# Calculated maximum zone-centre phonon frequency without LO shift and mean nearest-neighbour distance for crystals that contain hafnium

Using UPET at the PET-OMat-S level, we calculated the maximum zone-centre phonon frequency without LO shift and mean nearest-neighbour distance of 10 crystals that contain hafnium. The values are listed below.

```
crystal     structure  max. phonon at Γ, no LO shift (cm⁻¹)  mean nearest-neighbour distance (Å)
HfAl          WC type                                 301.6                                2.992
Hf2VMn4W         R-3m                                 265.8                                2.617
Hf3MoN4          Cmmm                                 543.9                                2.227
Ba2HfVO6       P4/mmm                                 709.9                                2.190
Hf2NbW2N5          Cm                                 641.6                                2.176
Hf5SnN8         F-43m                                 771.1                                2.127
HfSi3Ge2C2         Pm                                 891.8                                2.072
HfVN2             R3m                                 526.4                                2.004
HfVO4         P-42_1m                                 775.7                                1.969
MgHfOs2C4        P4mm                                1201.2                                1.778
```

- MgHfOs2C4 has the highest maximum zone-centre phonon frequency without LO shift in the table, at 1201.2 cm⁻¹, whereas the lowest maximum zone-centre phonon frequency without LO shift belongs to Hf2VMn4W, at 265.8 cm⁻¹.
- There is a general tendency for the maximum zone-centre phonon frequency without LO shift to fall as the mean nearest-neighbour distance rises: a larger mean nearest-neighbour distance mostly goes with a lower maximum zone-centre phonon frequency without LO shift.
- Ba2HfVO6 and HfVN2 go against this tendency. The mean nearest-neighbour distance is larger for Ba2HfVO6 (2.190 Å) than for HfVN2 (2.004 Å), whereas the maximum zone-centre phonon frequency without LO shift of Ba2HfVO6, 709.9 cm⁻¹, is higher than that of HfVN2, 526.4 cm⁻¹.